# Table of density and formation energy for crystals of space group P-3m1

PBE calculations in VASP 6.6.1 give the density and formation energy of the 12 crystals of space group P-3m1 listed here. The mean atomic mass follows directly from each formula.

<table>
<tr><th>crystal</th><th>mean atomic mass (u)</th><th>density (g/cm³)</th><th>formation energy (eV/atom)</th></tr>
<tr><td>Al2GaP3</td><td>36.10</td><td>3.61</td><td>-0.23</td></tr>
<tr><td>Pb6SeS5</td><td>123.54</td><td>7.44</td><td>-0.55</td></tr>
<tr><td>Ni2HgSe3</td><td>92.48</td><td>7.74</td><td>-0.28</td></tr>
<tr><td>Cs2BaHfS4</td><td>88.73</td><td>4.74</td><td>-1.27</td></tr>
<tr><td>CaLa2Zr</td><td>102.28</td><td>5.00</td><td>0.16</td></tr>
<tr><td>SrCu2Sb2</td><td>91.65</td><td>6.04</td><td>-0.31</td></tr>
<tr><td>CuAu2Pd3Sn6</td><td>124.08</td><td>9.64</td><td>-0.33</td></tr>
<tr><td>Ir2Si3</td><td>93.74</td><td>10.48</td><td>-0.45</td></tr>
<tr><td>RuMoN2</td><td>56.26</td><td>9.35</td><td>0.12</td></tr>
<tr><td>LuScF6</td><td>41.74</td><td>5.28</td><td>-3.97</td></tr>
<tr><td>IrRu4</td><td>119.30</td><td>14.24</td><td>-0.01</td></tr>
<tr><td>CsLi3S2</td><td>36.31</td><td>1.80</td><td>-1.03</td></tr>
</table>

As a rule, where the density is higher, the mean atomic mass is higher too. RuMoN2 and CaLa2Zr run against this: RuMoN2 has the higher density (9.35 g/cm³ against 5.00 g/cm³), yet its mean atomic mass is lower (56.26 u against 102.28 u). With more room per atom (33.9 Å³ against 10.0 Å³), CaLa2Zr ends up less dense than RuMoN2, even though its atoms are heavier. Ir2Si3 and Pb6SeS5 also run against the tendency, since the density is higher for Ir2Si3 (10.48 g/cm³ against 7.44 g/cm³) but the mean atomic mass of Ir2Si3 (93.74 u) is lower than that of Pb6SeS5 (123.54 u). Volume per atom explains the result: 27.6 Å³ for Pb6SeS5 and 14.8 Å³ for Ir2Si3. Since density is mean atomic mass over this volume, Pb6SeS5 is less dense despite its heavier atoms. IrRu4 has the highest density, 14.24 g/cm³, and CsLi3S2 the lowest, 1.80 g/cm³. The mean density is 4.66 g/cm³ among the 3 crystals that contain sulfur and 7.93 g/cm³ among the rest.